## Lattice parameter a and density of crystals of space group I-42d that contain selenium

We consider 8 crystals of space group I-42d that contain selenium. Their lattice parameter a and density were calculated with UPET 0.3.1 at the PET-MAD-S 1.6+D3(BJ) level and are listed below. The mean atomic mass follows from the formula and is therefore not a calculated result.

```json
[
  {"crystal": "AlCuSe2", "mean atomic mass (u)": 62.1, "a (Å)": 5.5694, "density (g/cm³)": 4.85},
  {"crystal": "GaAgSe2", "mean atomic mass (u)": 83.9, "a (Å)": 5.9939, "density (g/cm³)": 5.71},
  {"crystal": "GeSe2", "mean atomic mass (u)": 76.9, "a (Å)": 5.7781, "density (g/cm³)": 4.74},
  {"crystal": "AlAgSe2", "mean atomic mass (u)": 73.2, "a (Å)": 5.9646, "density (g/cm³)": 5.03},
  {"crystal": "SiSe2", "mean atomic mass (u)": 62.0, "a (Å)": 5.7282, "density (g/cm³)": 4.08},
  {"crystal": "GaCuSe2", "mean atomic mass (u)": 72.8, "a (Å)": 5.5843, "density (g/cm³)": 5.63},
  {"crystal": "InAgSe2", "mean atomic mass (u)": 95.2, "a (Å)": 6.1212, "density (g/cm³)": 5.75},
  {"crystal": "CuBSe2", "mean atomic mass (u)": 58.1, "a (Å)": 5.2763, "density (g/cm³)": 5.80}
]
```

On the whole, the crystals with the higher mean atomic mass are also those with the larger lattice parameter a. An exception is AlCuSe2. Its mean atomic mass of 62.1 u exceeds the 62.0 u of SiSe2, but its lattice parameter a, 5.5694 Å, is smaller than that of SiSe2, 5.7282 Å. The lattice parameter a is largest for InAgSe2, at 6.1212 Å, and smallest for CuBSe2, at 5.2763 Å. Separating the 3 crystals that contain copper from the others gives mean lattice parameters a of 5.4767 Å and 5.9172 Å, respectively.